Using SIESTA, we computed the formation energy, mean nearest-neighbour distance and density of states near the Fermi level of 18 crystals of space group P-6m2 at the LDA level. The results are listed in the table. Unlike the other columns, the mean atomic mass does not result from the calculations and is obtained from the formula alone.

\begin{tabular}{lrrrr}
\hline
crystal & formation energy (eV/atom) & mean nearest-neighbour distance (Å) & DOS within 0.2 eV of the Fermi level (states/eV per atom) & mean atomic mass (u) \\
\hline
Mg2Bi & -0.0323 & 3.08 & 0.50 & 85.9 \\
LiCd7 & -0.0622 & 2.93 & 0.24 & 99.2 \\
WMoBi2I2 & 0.3832 & 2.84 & 0.97 & 158.6 \\
Al5CuAg4 & -0.0976 & 2.68 & 0.23 & 63.0 \\
Ir3Ru3W2 & -0.2898 & 2.67 & 0.50 & 155.9 \\
WMoAs2I2 & 0.1475 & 2.67 & 0.76 & 113.9 \\
TiMoTe2Se2 & -0.5801 & 2.64 & 0.47 & 92.8 \\
VMoTe2Se2 & -0.4450 & 2.60 & 0.38 & 93.3 \\
Al5CuRu4 & -0.3881 & 2.53 & 0.49 & 60.3 \\
ZrTaS4 & -1.4402 & 2.50 & 0.45 & 66.7 \\
MnNi3 & 0.0186 & 2.39 & 1.66 & 57.8 \\
GaAuS2 & -0.1653 & 2.35 & 0.30 & 82.7 \\
Na2NCl & -1.1439 & 2.32 & 0.28 & 23.9 \\
Mo2AlC & -0.1293 & 2.30 & 0.58 & 57.7 \\
Zr3HfN4 & -2.3950 & 2.25 & 0.28 & 63.5 \\
ZrTiN2 & -2.2754 & 2.17 & 0.27 & 41.8 \\
Ga2PN & 0.2434 & 2.11 & 0.06 & 46.1 \\
CuAgN & 0.3938 & 1.96 & 0.39 & 61.8 \\
\hline
\end{tabular}

With a mean nearest-neighbour distance of 3.08 Å, Mg2Bi stands at the upper end of the range, while CuAgN, at 1.96 Å, marks the lower end. In general, the mean nearest-neighbour distance increases with the mean atomic mass, so that a higher mean atomic mass mostly goes along with a larger mean nearest-neighbour distance.

Comparing CuAgN and Na2NCl shows a deviation from this behaviour, since CuAgN combines a higher mean atomic mass (61.8 u against 23.9 u) with a mean nearest-neighbour distance that is smaller (1.96 Å against 2.32 Å). Although the mean atomic mass is almost identical for Al5CuAg4 (63.0 u) and CuAgN (61.8 u), the mean nearest-neighbour distance differs markedly, at 2.68 Å and 1.96 Å, respectively.